## Calculated mean nearest-neighbour distance, bulk modulus and formation energy of crystals of space group I4/mmm that contain tantalum

The mean nearest-neighbour distance, bulk modulus and formation energy of 10 crystals of space group I4/mmm that contain tantalum are listed below. They were computed with the unnamed plane-wave code, using r2SCAN.

| crystal | mean nearest-neighbour distance (Å) | bulk modulus (GPa) | formation energy (eV/atom) |
|---|---|---|---|
| Hf6Ta | 3.1029 | 111.96 | 0.1355 |
| Ti6Ta | 2.8180 | 116.36 | 0.1198 |
| Ta8Cr | 2.7764 | 205.54 | 0.0617 |
| TaNb6 | 2.8584 | 178.54 | −0.0012 |
| TaNb2 | 2.8516 | 184.86 | −0.0027 |
| Ta2CuRu | 2.7576 | 229.26 | −0.0916 |
| Ta2CuIr | 2.7815 | 240.27 | −0.2333 |
| TaAl3 | 2.7121 | 143.10 | −0.3711 |
| HfTaGe | 2.7519 | 167.22 | −0.6289 |
| Ta3NbC4 | 2.2267 | 333.24 | −0.7299 |

The formation energy and the mean nearest-neighbour distance tend to rise together. Where the formation energy is higher, the mean nearest-neighbour distance is mostly larger too. The tendency fails for Ti6Ta and TaNb6. Of the two, Ti6Ta has the higher formation energy, with 0.1198 eV/atom against −0.0012 eV/atom. But the mean nearest-neighbour distance of Ti6Ta is smaller: 2.8180 Å against 2.8584 Å. The mean nearest-neighbour distance is largest for Hf6Ta, with 3.1029 Å. It is smallest for Ta3NbC4, with 2.2267 Å.